**Calculated band gaps for crystals that contain lanthanum**

We calculated band gaps for 7 crystals that contain lanthanum with r2SCAN, using GPAW. The table gives the results. Before the calculations, each structure was relaxed with LDA. Unlike the other columns, the mean atomic mass comes from the formula alone.

\begin{tabular}{lrrr}
\hline
crystal & structure & mean atomic mass (u) & band gap (eV) \\
\hline
LaTaO4 & Cmc2\_1 & 64 & 3.87 \\
La2LuNbO7 & Ama2 & 60 & 3.30 \\
LaY2ScSi4O14 & C2 & 32 & 5.37 \\
LaNbPb2O6 & Pmm2 & 74 & 2.06 \\
KLaZr2O6 & I-42m & 46 & 4.43 \\
LaPd5 & P6/mmm & 112 & 0.00 \\
LaYSi2O7 & C2 & 36 & 5.52 \\
\hline
\end{tabular}

The band gap is largest for LaYSi2O7, at 5.52 eV, and smallest for LaPd5, at 0.00 eV. A higher mean atomic mass generally goes with a smaller band gap in this set. Against this tendency, LaTaO4 has a higher mean atomic mass than La2LuNbO7 (64 u against 60 u) and still a larger band gap (3.87 eV against 3.30 eV).